Here are the band gaps of 7 crystals of space group P3m1, as obtained from DD-RSH-CAM calculations with VASP. All geometries come from an earlier relaxation with r2SCAN+D3(BJ). The mean atomic mass is not a calculated result. It follows directly from the chemical formula.

| crystal | band gap (eV) | mean atomic mass (u) |
|---|---|---|
| AlH2N | 7.166 | 11 |
| GaH2N | 6.204 | 21 |
| InH2N | 3.938 | 33 |
| BiTeI | 1.741 | 154 |
| AsTeI | 1.341 | 110 |
| SbTeI | 1.226 | 125 |
| PTeI | 1.119 | 95 |

The extremes of the band gap are AlH2N at 7.166 eV and PTeI at 1.119 eV. The band gap and the mean atomic mass tend to move in opposite directions in this table. BiTeI and PTeI go against this: the band gap of BiTeI is larger (1.741 eV against 1.119 eV), yet its mean atomic mass is higher (154 u against 95 u). The series AlH2N 7.166 eV, GaH2N 6.204 eV, InH2N 3.938 eV changes one element down a group, and the band gap decreases at every step. The mean band gap is 1.357 eV among the 4 crystals that contain tellurium and 5.769 eV among the others.